# Data brief: formation energy, volume per atom and density of crystals that contain aluminium

Using VASP, OFR2 calculations were carried out for 18 crystals that contain aluminium. The table holds their calculated formation energy, volume per atom and density. The mean atomic mass in the table was not a calculated result but followed from the formula.

| crystal | structure | formation energy (eV/atom) | volume per atom (Å³) | mean atomic mass (u) | density (g/cm³) |
|---|---|---|---|---|---|
| Cr2Al2C3 | C2/m | 0.0975 | 10.4 | 27.71 | 4.4 |
| Ti3VAl2N2 | P3m1 | -1.2056 | 12.6 | 34.57 | 4.6 |
| Al2Ni | I4/mcm | -0.4661 | 13.5 | 37.55 | 4.6 |
| Ba2Al3FeO8 | P3 | -2.7666 | 15.0 | 38.53 | 4.3 |
| Al2AsP | P-6m2 | -0.3389 | 17.0 | 39.96 | 3.9 |
| TiNb3Al12 | Im-3m | -0.3169 | 15.5 | 40.65 | 4.4 |
| BaMgAl3 | I-4m2 | -0.2490 | 24.6 | 48.52 | 3.3 |
| AlAs | NiAs type | -0.2932 | 18.0 | 50.95 | 4.7 |
| Al2Ru | P4/mmm | -0.5033 | 16.6 | 51.68 | 5.2 |
| Nb2Al3Ni | P6_3/mmc | -0.5476 | 14.6 | 54.24 | 6.2 |
| Al3Sb2As | Cmcm | -0.0865 | 21.4 | 66.56 | 5.2 |
| AlCuSn | Ima2 | 0.0228 | 17.1 | 69.75 | 6.8 |
| AlGaSbAs | R3m | -0.2714 | 25.7 | 73.35 | 4.7 |
| Nb6AlSb | F4_132 | -0.2626 | 17.6 | 88.27 | 8.3 |
| Zr3Al3PdIr2 | P-62m | -0.9216 | 17.2 | 93.94 | 9.1 |
| ZrAlAu | half-Heusler | -0.6364 | 20.4 | 105.06 | 8.5 |
| AlIr7 | Fm-3m | -0.2266 | 14.0 | 171.57 | 20.3 |
| AlPt7 | Fm-3m | -0.3371 | 14.9 | 174.07 | 19.4 |

Crystals with a higher density mostly had a higher mean atomic mass as well. Ti3VAl2N2 and BaMgAl3 went against this tendency. Ti3VAl2N2 had the higher density (4.6 g/cm³ against 3.3 g/cm³), yet its mean atomic mass (34.57 u) was lower than that of BaMgAl3 (48.52 u). BaMgAl3 came out less dense than Ti3VAl2N2 while having heavier atoms. Each atom occupied 24.6 Å³ in BaMgAl3 against 12.6 Å³ in Ti3VAl2N2, and with density given by mean atomic mass over volume per atom, that accounted for the result. Across the table, the density ranged from 3.3 g/cm³ for BaMgAl3 to 20.3 g/cm³ for AlIr7.